Calculated effective electron mass, minimum direct gap, mean nearest-neighbour distance and formation energy of crystals of four elements

For 17 crystals of four elements, the effective electron mass, minimum direct gap, mean nearest-neighbour distance and formation energy were calculated with WC using SIESTA 5.4.2, and the values are given below.

```
crystal,electron mass (mₑ),minimum direct gap (eV),mean nearest-neighbour distance (Å),formation energy (eV/atom)
LiAlGeO4 (I-4),0.5,4.12,1.816,-2.2963
ZnCdGe2O6 (R3),0.2,1.88,1.946,-1.6574
ScAlIn2O6 (C2/m),0.3,1.49,1.965,-2.4620
Lu2ScAlO6 (R3),0.6,4.50,2.006,-3.5773
La2ScAlO6 (C2/m),0.9,3.97,2.025,-3.6054
NaSc2AuO4 (C2/m),0.7,2.83,2.060,-2.6219
ZnCdSnO4 (Imma),0.2,0.31,2.062,-1.4434
KNaNb2O6 (R3),0.6,1.89,2.073,-2.6414
Sr2ZrTiO6 (Amm2),0.6,2.42,2.132,-3.4352
Sr2TiPbO6 (Fm-3m),0.4,1.70,2.142,-2.6133
HfTiPb2O6 (P4/mmm),0.7,1.65,2.144,-2.5443
Ba2LaAsO6 (Fm-3m),0.5,3.33,2.150,-2.6521
Be3HgSeS3 (P3m1),0.3,1.20,2.166,-0.6974
SrCaZr2O6 (Cmmm),0.5,3.21,2.171,-3.5378
NaHf2BiO6 (P4/mmm),0.4,2.55,2.194,-2.7259
KYHf2S6 (Amm2),0.4,1.22,2.571,-1.6532
Na2YTe2F (Cmmm),0.3,1.18,2.713,-1.7067
```

For Lu2ScAlO6 a minimum direct gap of 4.50 eV was obtained, the largest in the set, and for ZnCdSnO4 one of 0.31 eV, the smallest. Where the minimum direct gap is larger, the formation energy is mostly lower. One exception is given by LiAlGeO4, whose minimum direct gap (4.12 eV) is larger than that of Sr2ZrTiO6 (2.42 eV) while its formation energy (-2.2963 eV/atom) is higher than that of Sr2ZrTiO6 (-3.4352 eV/atom). The mean minimum direct gap is 3.52 eV for the 4 crystals that contain aluminium and 1.95 eV for all others.